Minimum optical phonon frequency and transverse speed of sound for a set of crystals of space group Pmm2

The table below lists the minimum optical phonon frequency and transverse speed of sound of 8 crystals of space group Pmm2, all calculated with PET-OMat-S in UPET.

```
crystal,min. optical phonon at Γ (cm⁻¹),transverse speed of sound (km/s)
LiScTeS,74.82,2.803
NiPdGe2,97.61,2.052
MnCoB4,229.80,5.385
TiNi3Ru3W,114.51,3.211
Al3Ga3As2P4,60.26,3.528
Si3Sn4Pb,29.83,1.983
TiNb3N4,178.84,4.539
Ga4In4Sb5As3,28.39,2.124
```

Crystals whose minimum optical phonon frequency is higher mostly turn out to have a higher transverse speed of sound as well. NiPdGe2 and Al3Ga3As2P4 are a case where the tendency fails, since NiPdGe2 has the higher minimum optical phonon frequency (97.61 cm⁻¹ compared with 60.26 cm⁻¹) but a transverse speed of sound that is lower (2.052 km/s compared with 3.528 km/s).

Calculations of this kind do not show whether all of these crystals can actually be made, and some of them exist only on paper.